### The Poisson's ratio, longitudinal speed of sound, Young's modulus and formation energy of crystals that contain zirconium

We report the calculated Poisson's ratio, longitudinal speed of sound, Young's modulus and formation energy of 12 crystals that contain zirconium. All values come from PET-MAD-S 1.6 runs in UPET 0.3.1.

\begin{tabular}{lrrrrr}
\hline
crystal & structure & Poisson's ratio & longitudinal speed of sound (km/s) & Young's modulus (GPa) & formation energy (eV/atom) \\
\hline
ZrV2 & cubic Laves & 0.372 & 4.8 & 81.99 & 0.053 \\
ZrHfTaSi & Pm & 0.341 & 4.3 & 124.83 & -0.273 \\
Zr2SbAs3S12 & Pm & 0.318 & 2.9 & 17.05 & -0.587 \\
ZrNb3N4 & C2/m & 0.313 & 6.9 & 272.84 & -1.363 \\
Zr2TiNbN4 & C2/m & 0.272 & 7.4 & 311.16 & -1.744 \\
Zr3TaSi2Ge2 & Pm & 0.257 & 5.6 & 200.08 & -0.753 \\
ZrHfB2 & P4/mmm & 0.250 & 5.8 & 236.56 & -0.466 \\
ZrTaB2 & R-3m & 0.223 & 6.1 & 291.74 & -0.547 \\
ZrTa5CN5 & P3m1 & 0.219 & 6.0 & 434.91 & -1.257 \\
ZrTiSi2Ge2 & C2 & 0.219 & 6.1 & 187.22 & -0.451 \\
Zr2Hf2NbC3N2 & Imm2 & 0.216 & 6.8 & 390.27 & -1.391 \\
ZrTaSi2Ge2 & P2 & 0.210 & 5.7 & 231.66 & -0.412 \\
\hline
\end{tabular}

The formation energy spans from -1.744 eV/atom for Zr2TiNbN4 to 0.053 eV/atom for ZrV2. Crystals with a higher formation energy tend to have a lower Young's modulus.

The trend does not hold for ZrTaSi2Ge2 and Zr2SbAs3S12. Although the formation energy of ZrTaSi2Ge2 is higher (-0.412 eV/atom versus -0.587 eV/atom), its Young's modulus, 231.66 GPa, is higher than that of Zr2SbAs3S12, 17.05 GPa. ZrHfB2 and Zr3TaSi2Ge2 break the trend as well: the formation energy of ZrHfB2 is higher (-0.466 eV/atom against -0.753 eV/atom), while its Young's modulus is higher (236.56 GPa against 200.08 GPa). A mean formation energy of -1.439 eV/atom is found for the 4 crystals that contain nitrogen, against -0.429 eV/atom for all others.